### Band gap and formation energy: crystals of space group P-3m1

We calculated the band gap and formation energy of 14 crystals of space group P-3m1 with PBEsol, using ABINIT 10.8.3. The table collects the results. Mean atomic mass is given for reference. It is determined by the formula, not computed.

```
crystal    band gap (eV)  formation energy (eV/atom)  mean atomic mass (u)
Al2GaInO6            2.6                       −2.39                 33.45
Cs3Bi2Br9            2.4                       −1.39                109.70
K3Cr2AgO8            2.1                       −1.82                 32.65
Hf2TiO6              1.9                       −3.32                 55.65
SrMg2As2             1.2                       −0.96                 57.21
ScInAg2O4            0.8                       −1.69                 54.94
GaCu2BiO4            0.6                       −0.93                 58.72
GaAg2BiO4            0.6                       −0.86                 69.80
GaAu2BiO4            0.3                       −0.79                 92.08
YbIn2Sb2             0.0                       −0.25                129.24
HfAl2Ru3             0.0                       −0.70                 89.28
Zr2CN                0.0                       −1.47                 52.12
Ti2TaC2N             0.0                       −1.23                 52.45
Be2HgP2              0.0                       −0.02                 56.11
```

Crystals with a higher formation energy mostly have a smaller band gap. GaAg2BiO4 and Zr2CN go against this. GaAg2BiO4 has the higher formation energy, −0.86 eV/atom to −1.47 eV/atom, while its band gap of 0.6 eV is larger than the 0.0 eV of Zr2CN.